Poisson's ratio, transverse speed of sound, elastic constant C11 and longitudinal speed of sound across a set of crystals that contain bismuth

I ran PET-MAD-S 1.6 calculations in UPET 0.3.1 for 17 crystals that contain bismuth, and the table gives the resulting Poisson's ratio, transverse speed of sound, elastic constant C11 and longitudinal speed of sound.

| crystal | Poisson's ratio | transverse speed of sound (km/s) | C11 (GPa) | longitudinal speed of sound (km/s) |
|---|---|---|---|---|
| In3Au7Sn2Bi3 (P3m1) | 0.4743 | 0.54 | 74.6 | 2.42 |
| SrBi3 (Cu3Au type) | 0.4034 | 1.01 | 51.2 | 2.51 |
| AuPdSnBi (P3m1) | 0.4146 | 1.11 | 88.0 | 2.89 |
| BaBi2 (P6/mmm) | 0.3487 | 1.11 | 58.1 | 2.29 |
| GaInBi2 (R-3m) | 0.3406 | 1.35 | 66.3 | 2.75 |
| In2BiAs (P-4m2) | 0.3531 | 1.48 | 83.3 | 3.10 |
| CuAuSnBi (P3m1) | 0.3570 | 1.53 | 115.8 | 3.25 |
| Cs2RbBiH6 (Fm-3m) | 0.2484 | 1.53 | 37.0 | 2.65 |
| ZnSiBi2 (R3m) | 0.2983 | 1.70 | 75.0 | 3.16 |
| LiBiCl6 (R-3) | 0.2281 | 1.71 | 26.2 | 2.88 |
| SrLaBi (I4/mmm) | 0.2396 | 1.80 | 52.9 | 3.08 |
| AlGa4Bi5 (I-4) | 0.2603 | 1.84 | 68.4 | 3.24 |
| Al2InBi3 (P3m1) | 0.2732 | 1.87 | 77.6 | 3.35 |
| GaBBi2 (P3m1) | 0.2445 | 1.96 | 85.2 | 3.38 |
| SrHfBiSb (R3m) | 0.2430 | 2.00 | 92.6 | 3.43 |
| Al2GaBiAs2 (I-4m2) | 0.2521 | 2.57 | 104.2 | 4.47 |
| ScAlBiN3 (P3m1) | 0.2823 | 3.42 | 291.7 | 6.21 |

There was a general tendency for a higher longitudinal speed of sound to go with a higher elastic constant C11. One exception was LiBiCl6: its longitudinal speed of sound was higher than that of In3Au7Sn2Bi3 (2.88 km/s against 2.42 km/s), yet its elastic constant C11 was lower (26.2 GPa against 74.6 GPa). Averaged over the 4 crystals that contain aluminium, the elastic constant C11 was 135.5 GPa. For the others the mean was 69.7 GPa.